We calculated the maximum gap near the Fermi level and maximum atomic spin moment of 10 point defects in crystals that contain sulfur with PBEsol, using SIESTA. The results are listed below. These calculations start from structures relaxed with r2SCAN.

| crystal | crystal structure | defect | max. gap near the Fermi level (eV) | max. spin moment of an atom (μB) |
|---|---|---|---|---|
| MgSnP2S6 | – | Si-doped, sheet, cell of 30 atoms | 1.712 | 0.061 |
| GaInS2 | – | In vacancy, sheet, cell of 35 atoms | 1.445 | 0.311 |
| Ga2TeS2 | I4_1md | 25% As | 1.322 | 0.788 |
| ZnS | P6_3mc | Re-doped, cell of 32 atoms | 1.303 | 0.559 |
| CdS | wurtzite | Cd interstitial, cell of 37 atoms | 0.596 | 0.000 |
| CuSbS2 | Pnma | Mn-doped, cell of 32 atoms | 0.510 | 4.117 |
| SnS | Pnma | Ni-doped, cell of 32 atoms | 0.473 | 1.100 |
| TaCr3Ag2S8 | R-3m | S vacancy (next to 1 Ag and 3 Cr), cell of 27 atoms | 0.281 | 3.089 |
| Cu2ZnSnS4 | I-4 | Mn-doped, cell of 32 atoms | 0.252 | 4.246 |
| RuS2 | Pnnm | Co-doped, cell of 24 atoms | 0.237 | 0.840 |

- Compared pair by pair, the crystal whose maximum atomic spin moment is larger usually has the smaller maximum gap near the Fermi level.
- Mn-doped CuSbS2 and Co-doped RuS2 run counter to this tendency. The maximum atomic spin moment of Mn-doped CuSbS2 (4.117 μB) exceeds that of Co-doped RuS2 (0.840 μB), whereas the maximum gap near the Fermi level of Mn-doped CuSbS2 (0.510 eV) is larger than that of Co-doped RuS2 (0.237 eV).
- The maximum atomic spin moment is largest for Mn-doped Cu2ZnSnS4, at 4.246 μB, and smallest for the Cd interstitial in CdS, at 0.000 μB.